## Surface energy and mean nearest-neighbour distance for a set of films that contain phosphorus

Calculations with SevenNet-0 in SevenNet were carried out for 12 films that contain phosphorus, and the resulting surface energy and mean nearest-neighbour distance are tabulated below.

| crystal | crystal structure | film | surface energy (J/m²) | mean nearest-neighbour distance (Å) |
|---|---|---|---|---|
| In2SbP(11-20) | R3m | 8.7 Å | 0.3 | 2.646 |
| GaIn2As2P(11-20) | P3m1 | 4.2 Å | 0.4 | 2.501 |
| Nb2AsP(010) | Imm2 | 3.4 Å | 1.6 | 2.489 |
| GaIn2P3(100) | I-4m2 | 10.1 Å | 0.6 | 2.463 |
| MoP(10-10) | NiAs type | 5.5 Å | 1.1 | 2.444 |
| BaNi2P2(101) | I4/mmm | 11.3 Å | 0.5 | 2.409 |
| Al6SbAs2P3(100) | C2 | 12.0 Å | 0.7 | 2.394 |
| Al2Ga2InAs2P3(010) | Cm | 8.0 Å | 0.6 | 2.388 |
| VP(10-10) | NiAs type | 8.0 Å | 1.4 | 2.354 |
| Ni2PI(010) | Cm | 7.4 Å | 0.4 | 2.209 |
| Al3Ga2P4N(010) | Cm | 3.7 Å | 0.5 | 2.126 |
| AlGaPN(11-20) | P3m1 | 10.6 Å | 0.4 | 1.992 |

When the surface energy is compared with the mean nearest-neighbour distance, no consistent pattern is found for these crystals. Of the crystals listed, In2SbP(11-20) has the largest mean nearest-neighbour distance (2.646 Å), while AlGaPN(11-20) has the smallest mean nearest-neighbour distance (1.992 Å).